## Calculated values of work function and density of states near the Fermi level for films with (110) faces that contain carbon

For 15 films with (110) faces that contain carbon, the table gives the work function and density of states near the Fermi level as we calculate them with PBEsol, using the unnamed plane-wave code.

```json
[
  {"crystal": "Ti4CO(110)", "crystal structure": "–", "film": "7 Å, Ti at the surface", "work function (eV)": 3.333, "DOS within 0.2 eV of the Fermi level (states/eV per atom)": 1.25},
  {"crystal": "Ti8V4C3O3(110)", "crystal structure": "–", "film": "7 Å, V at the surface", "work function (eV)": 3.491, "DOS within 0.2 eV of the Fermi level (states/eV per atom)": 0.75},
  {"crystal": "Hf6C5(110)", "crystal structure": "C2/m", "film": "4.7 Å", "work function (eV)": 3.111, "DOS within 0.2 eV of the Fermi level (states/eV per atom)": 0.69},
  {"crystal": "Zr3Ti2C5(110)", "crystal structure": "–", "film": "8 Å, Ti at the surface", "work function (eV)": 4.122, "DOS within 0.2 eV of the Fermi level (states/eV per atom)": 0.58},
  {"crystal": "Nb5CN4(110)", "crystal structure": "I4/m", "film": "4.9 Å", "work function (eV)": 3.509, "DOS within 0.2 eV of the Fermi level (states/eV per atom)": 0.50},
  {"crystal": "Ta3Nb2C5(110)", "crystal structure": "–", "film": "8 Å, Nb at the surface", "work function (eV)": 3.855, "DOS within 0.2 eV of the Fermi level (states/eV per atom)": 0.49},
  {"crystal": "ZrC(110)", "crystal structure": "rock salt", "film": "8.3 Å", "work function (eV)": 3.555, "DOS within 0.2 eV of the Fermi level (states/eV per atom)": 0.47},
  {"crystal": "Zr2Ta3C5(110)", "crystal structure": "–", "film": "8 Å, Zr at the surface", "work function (eV)": 2.860, "DOS within 0.2 eV of the Fermi level (states/eV per atom)": 0.44},
  {"crystal": "Th3B2C3(110)", "crystal structure": "P2/m", "film": "13.0 Å", "work function (eV)": 2.818, "DOS within 0.2 eV of the Fermi level (states/eV per atom)": 0.37},
  {"crystal": "Ti2Ta3C5(110)", "crystal structure": "–", "film": "8 Å, Ti at the surface", "work function (eV)": 3.748, "DOS within 0.2 eV of the Fermi level (states/eV per atom)": 0.37},
  {"crystal": "TaC(110)", "crystal structure": "rock salt", "film": "11.0 Å", "work function (eV)": 4.158, "DOS within 0.2 eV of the Fermi level (states/eV per atom)": 0.37},
  {"crystal": "HfTi2CN2(110)", "crystal structure": "I4/mmm", "film": "8.8 Å", "work function (eV)": 3.084, "DOS within 0.2 eV of the Fermi level (states/eV per atom)": 0.30},
  {"crystal": "Zr2CN(110)", "crystal structure": "P4/mmm", "film": "13.8 Å", "work function (eV)": 3.062, "DOS within 0.2 eV of the Fermi level (states/eV per atom)": 0.26},
  {"crystal": "TiNbC2(110)", "crystal structure": "P4/mmm", "film": "6.6 Å", "work function (eV)": 3.762, "DOS within 0.2 eV of the Fermi level (states/eV per atom)": 0.24},
  {"crystal": "Hf2TiC3(110)", "crystal structure": "I4/mmm", "film": "4.5 Å", "work function (eV)": 3.386, "DOS within 0.2 eV of the Fermi level (states/eV per atom)": 0.18}
]
```

Hf2TiC3(110) gives the lowest density of states near the Fermi level we find in this table, 0.18 states/eV per atom, while Ti4CO(110) gives the highest density of states near the Fermi level, 1.25 states/eV per atom. No clear tendency connects work function and density of states near the Fermi level in the table. The work function of Ti4CO(110) is 3.333 eV and that of Hf2TiC3(110) is 3.386 eV, almost the same, yet the density of states near the Fermi level differs clearly, 1.25 states/eV per atom against 0.18 states/eV per atom.